None of the numbers below were measured. The density, c-axis phonon-limited resistivity at 300 K, electron mean free path at 300 K and mean nearest-neighbour distance of these 9 crystals that contain palladium were calculated with r2SCAN in the unnamed code.

```
crystal                density (g/cm³)  c-axis phonon-limited resistivity at 300 K (μΩ cm)  electron mean free path at 300 K (nm)  mean nearest-neighbour distance (Å)
AuPd (P4/mmm)                   15.585                                                2.86                                  42.49                               2.8357
Pd3Pt (P-6m2)                   14.162                                               30.07                                   3.72                               2.7388
AuPd3 (I4/mmm)                  13.785                                               15.91                                  11.93                               2.7978
Pd5Mo (P-62m)                   11.714                                               44.32                                   3.20                               2.7346
V3Pd2 (I4/mmm)                   8.740                                               40.85                                   5.52                               2.5653
Ti2Al2Cu2PdPt (P-4m2)            8.419                                               86.11                                   3.16                               2.6407
LiPd (WC type)                   6.858                                                9.58                                  40.98                               2.6114
TiPdTe4 (P-3m1)                  6.642                                              114.33                                   6.46                               2.7392
Al5Pd (I4/mcm)                   3.974                                                9.70                                  12.89                               2.6007
```

There is a clear tendency here for a higher c-axis phonon-limited resistivity at 300 K to come with a shorter electron mean free path at 300 K. Compare TiPdTe4 with Pd3Pt. TiPdTe4 has a higher c-axis phonon-limited resistivity at 300 K, 114.33 μΩ cm against 30.07 μΩ cm, and still its electron mean free path at 300 K, at 6.46 nm, is longer than that of Pd3Pt, at 3.72 nm.